**A comparison of net spin moment per atom, density, volume per atom and formation energy across crystals that contain cobalt**

Here we consider 9 crystals that contain cobalt and report their net spin moment per atom, density, volume per atom and formation energy, which were calculated at the PBE level with the unnamed plane-wave code.

| crystal | structure | net moment per atom (μB) | density (g/cm³) | volume per atom (Å³) | formation energy (eV/atom) |
|---|---|---|---|---|---|
| CaCdCoAs2 | I-4m2 | 0.00 | 5.870 | 20.4 | -0.27 |
| CaCoPdSb2 | I-4m2 | 0.00 | 6.740 | 22.1 | -0.43 |
| CaCoPdP2 | I-4m2 | 0.00 | 5.705 | 15.6 | -0.78 |
| In6CoCu2Pd3 | P2/m | 0.04 | 8.346 | 19.8 | -0.24 |
| FeCo3Si3Ge | R3 | 0.13 | 7.137 | 11.3 | -0.45 |
| InCo2Sb | P2_1 | 0.37 | 8.803 | 16.7 | 0.24 |
| IrCo3C | Pm-3m | 0.94 | 11.695 | 10.8 | 0.27 |
| Mn3In2Co6Sb | P-3m1 | 1.20 | 8.986 | 13.4 | 0.00 |
| FeCo | Fd-3m | 2.09 | 8.363 | 11.4 | 0.06 |

On the whole, the density is higher where the formation energy is higher, although the trend is not strict. An example of an exception is provided by CaCdCoAs2 and FeCo3Si3Ge. The formation energy is higher for CaCdCoAs2 (-0.27 eV/atom) than for FeCo3Si3Ge (-0.45 eV/atom), but the density is lower for CaCdCoAs2, at 5.870 g/cm³ against 7.137 g/cm³. Among these crystals, IrCo3C has the highest density, at 11.695 g/cm³, while CaCoPdP2 has the lowest, at 5.705 g/cm³. Averaged over the 3 crystals that contain calcium, the density is 6.105 g/cm³, while the remaining crystals average 8.888 g/cm³.